Nitrogen-doped crystals with their computed substitution energy and distance to the site's neighbours

Listed are 9 nitrogen-doped crystals together with their substitution energy and distance to the site's neighbours. The numbers come from calculations with LDA, run in VASP.

| crystal | crystal structure | defect | substitution energy (eV) | mean distance to neighbours (Å) |
|---|---|---|---|---|
| HfSiC2 | R3m | N-doped, cell of 28 atoms | -1.9 | 2.017 |
| VC | rock salt | N-doped, cell of 32 atoms | -1.9 | 2.090 |
| SiC | P3m1 | N-doped, cell of 40 atoms | -0.9 | 1.910 |
| Si11Ge | P3m1 | N-doped, cell of 48 atoms | 0.6 | 1.999 |
| Ga2InAsP2 | P3m1 | N-doped, cell of 24 atoms | 1.1 | 2.070 |
| Ba2SrSn3O9 | P-3m1 | N-doped, cell of 30 atoms | 5.2 | 2.065 |
| Ag2F | CdI2 type | N-doped, cell of 27 atoms | 5.4 | 2.265 |
| La3YO6 | P3m1 | N-doped, cell of 30 atoms | 5.7 | 2.690 |
| CaHf2O5 | Cmcm | N-doped, cell of 32 atoms | 6.0 | 2.241 |

As a rough rule in this set, the larger the distance to the site's neighbours, the higher the substitution energy, with some pairs breaking the pattern. Compare N-doped VC with N-doped Si11Ge. The distance to the site's neighbours is 2.090 Å for N-doped VC and 1.999 Å for N-doped Si11Ge, so N-doped VC has the larger distance to the site's neighbours. Even so, its substitution energy is lower: -1.9 eV against 0.6 eV. At 2.690 Å, N-doped La3YO6 tops the table in distance to the site's neighbours, while N-doped SiC sits at the bottom with 1.910 Å.